### Log entry, crystals that contain tin: density and mean nearest-neighbour distance

What follows are 13 crystals that contain tin with their density and mean nearest-neighbour distance. Every value comes from our own rev-vdW-DF2 calculations in VASP.

```
crystal      structure  density (g/cm³)  mean nearest-neighbour distance (Å)
SnPb2Sb2Te6        R3m            6.900                                3.054
GeSnTe2         P4/nmm            6.211                                3.030
GaSnBiTe4          R3m            6.923                                3.014
SnSe            I4/mmm            6.029                                3.003
Sn2TeSe         Pmn2_1            6.192                                2.882
Hf2SnTeS5         P3m1            5.988                                2.596
ZnSn4S5         I4/mmm            4.870                                2.546
TaSnSe2S2           Pm            6.032                                2.538
TiSnS4            C2/m            3.871                                2.478
NiSnP2Se6           C2            4.904                                2.350
ReSnS4            Pmma            5.932                                2.329
SnC           P6_3/mmc            5.233                                2.074
MgCuSn2H6         Amm2            4.027                                1.610
```

On the whole, the mean nearest-neighbour distance goes up as the density goes up. Expect some exceptions. Take ReSnS4 (density 5.932 g/cm³, mean nearest-neighbour distance 2.329 Å) and ZnSn4S5 (density 4.870 g/cm³, mean nearest-neighbour distance 2.546 Å). The first has the higher density, but its mean nearest-neighbour distance is smaller, which goes against the trend.